Computed volume per atom and band gap of selected crystals of space group Fmm2

Listed below are the calculated volume per atom and band gap of 6 crystals of space group Fmm2. The calculations were done with rVV10 in Quantum ESPRESSO. The column with the mean atomic mass contains no calculated values. These follow from the formula of each crystal.

| crystal | volume per atom (Å³) | mean atomic mass (u) | band gap (eV) |
|---|---|---|---|
| Ga2InN3 | 14.884 | 49.4 | 0.0 |
| GaN | 14.260 | 41.9 | 0.6 |
| AlGa2N3 | 13.947 | 34.7 | 0.9 |
| BP | 16.993 | 20.9 | 0.2 |
| AlB2N3 | 10.469 | 15.1 | 3.0 |
| BN | 9.142 | 12.4 | 3.4 |

The volume per atom is largest for BP (16.993 Å³) and smallest for BN (9.142 Å³). In most cases, a larger band gap goes together with a smaller volume per atom. The trend does not hold for BP and Ga2InN3. Although BP has the larger band gap of the two (0.2 eV against 0.0 eV), its volume per atom is larger than that of Ga2InN3 (16.993 Å³ against 14.884 Å³).